For 16 point defects in crystals that contain titanium, the maximum shift of a host atom and outward shift of the neighbours were computed with PBEsol, using the unnamed code. The results are given in the table.

| crystal | crystal structure | defect | max. shift of a host atom (Å) | mean outward shift of neighbours (Å) |
|---|---|---|---|---|
| Ti3NbO8 | Cmmm | O vacancy (site 3 of 3), cell of 23 atoms | 0.42 | 0.3 |
| Ba3TiTa2O9 | P-3m1 | Ta vacancy, cell of 44 atoms | 0.25 | 0.2 |
| Ti4TaC4 | I4/m | Ta vacancy, cell of 35 atoms | 0.07 | 0.1 |
| ZrTi4N5 | R-3m | N vacancy (site 2 of 3), cell of 39 atoms | 0.07 | 0.1 |
| HfTiNbN3 | Imm2 | Nb-on-Ti antisite, cell of 30 atoms | 0.07 | 0.1 |
| Ti4Al2WC3 | R3m | Ti vacancy (site 1 of 4), cell of 39 atoms | 0.09 | 0.0 |
| TiAlRu2 | P4/mmm | Ru-on-Al antisite, cell of 32 atoms | 0.05 | 0.0 |
| TiNbAl2Ru4 | R-3m | Ti-on-Nb antisite, cell of 32 atoms | 0.02 | 0.0 |
| TiO | C2/m | O vacancy (site 3 of 3), cell of 29 atoms | 0.12 | 0.0 |
| TiTaAl2 | P4/mmm | Ta vacancy, cell of 31 atoms | 0.02 | 0.0 |
| TiAl2Ag | P4/mmm | Al vacancy, cell of 31 atoms | 0.11 | 0.0 |
| TiNbB4 | P6/mmm | Nb vacancy, cell of 53 atoms | 0.05 | 0.0 |
| TiFe4Si3 | P4/mmm | Si-on-Ti antisite, cell of 32 atoms | 0.05 | -0.1 |
| TiMnRh2 | Heusler | Mn-on-Rh antisite, cell of 32 atoms | 0.06 | -0.1 |
| Ti2WMoSi4 | Pmm2 | Si vacancy (next to 1 Mo, 6 Si, 4 Ti and 1 W), cell of 31 atoms | 0.58 | -0.1 |
| TiSi2O6 | C222 | Si-on-Ti antisite, cell of 36 atoms | 0.24 | -0.2 |

For this set of crystals, the maximum shift of a host atom does not follow the outward shift of the neighbours in any obvious way.